### Calculated volume per atom and density for crystals that contain titanium

Here are 10 crystals that contain titanium. The columns show volume per atom and density. These are calculated values. The method is PBE, and the program is the unnamed code. The mean atomic mass comes straight from the chemical formula. It is not part of the calculations.

```
crystal  structure  mean atomic mass (u)  volume per atom (Å³)  density (g/cm³)
Hf2Ti       P6/mmm                   135                 20.53             10.9
TiPd3Ge     P4/mmm                    88                 23.19              6.3
Ti3W        I4/mmm                    82                 16.65              8.2
Ti2P2Te       Cmmm                    57                 18.73              5.1
Ti4C        P6/mmm                    41                 16.56              4.1
Ti3O        I4/mmm                    40                 14.19              4.7
SrTiC2      P6/mmm                    40                 18.95              3.5
Ti4C3       P6/mmm                    33                 16.19              3.3
TiSi5        P-6m2                    31                 14.99              3.5
TiB4        P4/mmm                    18                  8.53              3.5
```

Compare the volume per atom with the mean atomic mass. Crystals with a larger volume per atom mostly have a higher mean atomic mass too. This is a tendency, not a rule. An exception is SrTiC2 compared with Ti3W. Its volume per atom is larger: 18.95 Å³ versus 16.65 Å³. Its mean atomic mass is lower: 40 u versus 82 u. Among these crystals, TiPd3Ge has the largest volume per atom. TiB4 has the smallest one. Measured volumes are usually a bit smaller than those from PBE. Measured densities are correspondingly a bit higher.